Crystals of space group I4/mmm that contain arsenic: density, volume per atom and formation energy

The table lists the density, volume per atom and formation energy of 14 crystals of space group I4/mmm that contain arsenic, calculated with r2SCAN in the unnamed plane-wave code. The mean atomic mass is not a calculated result but follows from the formula.

| crystal | mean atomic mass (u) | density (g/cm³) | volume per atom (Å³) | formation energy (eV/atom) |
|---|---|---|---|---|
| BaZn2As2 | 83.59 | 6.021 | 23.051 | -0.814 |
| BaRu2As2 | 97.86 | 7.562 | 21.490 | -0.820 |
| LaRu2As2 | 98.18 | 8.540 | 19.090 | -0.871 |
| Ba2Zn3As2O2 | 72.52 | 6.264 | 19.222 | -1.468 |
| Sr2Ti2As2OF2 | 52.76 | 4.955 | 17.681 | -2.635 |
| ZrPd7As2 | 98.60 | 9.924 | 16.499 | -0.575 |
| Zn3Ge2As2O2 | 58.14 | 6.148 | 15.703 | -0.333 |
| ScPd7As2 | 93.97 | 9.568 | 16.309 | -0.618 |
| Sc2In2As3N | 69.79 | 5.856 | 19.788 | -0.678 |
| Sr2As | 83.39 | 4.232 | 32.717 | -1.057 |
| BaCu2As2 | 82.85 | 6.602 | 20.838 | -0.620 |
| Sc2Ga2As3N | 58.52 | 5.446 | 17.841 | -0.739 |
| CsRb4Ca2As3 | 77.97 | 3.528 | 36.694 | -0.727 |
| W3As4 | 121.60 | 12.491 | 16.166 | 0.219 |

The density tends to be higher where the mean atomic mass is higher. One exception: Sr2As has a higher mean atomic mass than Zn3Ge2As2O2 (83.39 u against 58.14 u), while its density is lower (4.232 g/cm³ against 6.148 g/cm³). The volume per atom of Sr2As, 32.717 Å³, exceeds that of Zn3Ge2As2O2, 15.703 Å³, by enough to outweigh the heavier atoms of Sr2As. This is why Sr2As is the less dense of the two. The density ranges from 3.528 g/cm³ for CsRb4Ca2As3 to 12.491 g/cm³ for W3As4.